Below are calculated values of the outward shift of the neighbours and defect formation energy for 9 point defects in crystals that contain nitrogen, obtained with PET-OMat-S in UPET.

```
crystal,crystal structure,defect,mean outward shift of neighbours (Å),defect formation energy (eV)
InAlN2,R3m,"Al-on-In antisite, cell of 28 atoms",-0.21,-3.24
HfTiCN,R3m,"N vacancy, cell of 27 atoms",0.08,3.04
HfTiN,Cmmm,"N vacancy (next to 2 Hf and 4 Ti), cell of 23 atoms",0.04,4.19
TaWMoN3,P3m1,"Ta vacancy, cell of 23 atoms",0.07,0.60
Ga2InSbN2,Imm2,"Sb-on-In antisite, cell of 30 atoms",-0.01,0.35
ScAlInN3,P3m1,"In-on-Al antisite, cell of 24 atoms",0.11,3.25
Sc3AlIn2N6,P3m1,"N vacancy (site 4 of 6), cell of 35 atoms",0.14,3.25
HfMoN2,P-6,"Mo vacancy (3-fold site), cell of 35 atoms",0.05,2.02
AlGaIn2N4,P3m1,"Al-on-Ga antisite (site 1 of 2), cell of 48 atoms",-0.06,-1.71
```

At one end of the range sits the N vacancy in Sc3AlIn2N6, whose outward shift of the neighbours is 0.14 Å, and at the other end sits the Al-on-In antisite in InAlN2, with -0.21 Å. The defect formation energy and the outward shift of the neighbours broadly rise together: a higher defect formation energy usually comes with a larger outward shift of the neighbours. The N vacancy in HfTiN and the N vacancy in HfTiCN go against this tendency: with a defect formation energy of 4.19 eV, the N vacancy in HfTiN exceeds the N vacancy in HfTiCN (3.04 eV) in this respect, yet its outward shift of the neighbours, 0.04 Å, is smaller than that of the N vacancy in HfTiCN, 0.08 Å. The defect energies refer to neutral defects, with atoms exchanged with the pure elements.